Calculated maximum zone-centre phonon frequency without LO shift and electronic permittivity of crystals that contain silicon

These are my PBEsol results from VASP for 7 crystals that contain silicon, listing the maximum zone-centre phonon frequency without LO shift and electronic permittivity of each.

| crystal | structure | max. phonon at Γ, no LO shift (cm⁻¹) | electronic relative permittivity |
|---|---|---|---|
| Si2GeSnO8 | P1 | 1135 | 2.7 |
| SiCO4 | Cmmm | 990 | 5.2 |
| SiO2 | I4_1/amd | 923 | 3.3 |
| Mg4SiSnO8 | P3m1 | 892 | 3.2 |
| SiGeSn2O8 | Cmm2 | 811 | 4.3 |
| ZrSiO4 | R-3m | 622 | 6.0 |
| MgSiS3 | R-3 | 462 | 7.4 |

I see a tendency for a higher maximum zone-centre phonon frequency without LO shift to come with a lower electronic permittivity, with a few entries that don't follow it. I'd point to SiCO4 and Mg4SiSnO8 as one exception. The maximum zone-centre phonon frequency without LO shift is 990 cm⁻¹ for SiCO4 and 892 cm⁻¹ for Mg4SiSnO8, while the electronic permittivity is 5.2 for SiCO4 and 3.2 for Mg4SiSnO8, so the electronic permittivity of SiCO4 is higher despite its higher maximum zone-centre phonon frequency without LO shift.